The table below lists the change in volume per atom and substitution energy of 10 chlorine-doped crystals, all calculated with PBE in VASP.

| crystal | crystal structure | defect | change in volume (%) | substitution energy (eV) |
|---|---|---|---|---|
| Mg2ZnCdO4 | P4mm | Cl-doped, cell of 32 atoms | 9.5 | 2.675 |
| ZnGaTlO4 | R3m | Cl-doped, cell of 28 atoms | 4.9 | 2.311 |
| Sr2TaGaO6 | I4/m | Cl-doped, cell of 40 atoms | 3.5 | 5.316 |
| ZnS | zinc blende | Cl-doped, cell of 32 atoms | 2.7 | 1.525 |
| AgBiS | Pnma | Cl-doped, cell of 24 atoms | 1.7 | -0.103 |
| TlAgSe | Pnma | Cl-doped, cell of 24 atoms | 1.6 | -0.110 |
| Hf2Si2SeS | P4mm | Cl-doped, cell of 24 atoms | 1.6 | 0.873 |
| Hg2SeS | P3m1 | Cl-doped, cell of 36 atoms | 1.0 | -0.419 |
| Cu3Se2 | P-42_1m | Cl-doped, cell of 30 atoms | 0.7 | -0.107 |
| Li5CuSO2 | P4/mmm | Cl-doped, cell of 36 atoms | 0.2 | 0.684 |

- The substitution energy ranges from -0.419 eV for Cl-doped Hg2SeS to 5.316 eV for Cl-doped Sr2TaGaO6.
- Crystals with a higher substitution energy tend to have a larger change in volume per atom as well, although the trend is not without exceptions.
- Cl-doped Li5CuSO2 and Cl-doped TlAgSe show that the rule can fail. The substitution energy is higher for Cl-doped Li5CuSO2 (0.684 eV) than for Cl-doped TlAgSe (-0.110 eV), whereas the change in volume per atom is smaller for Cl-doped Li5CuSO2 (0.2 %) than for Cl-doped TlAgSe (1.6 %).

We treat the defects as neutral and give their energies for the exchange of atoms with the pure elements.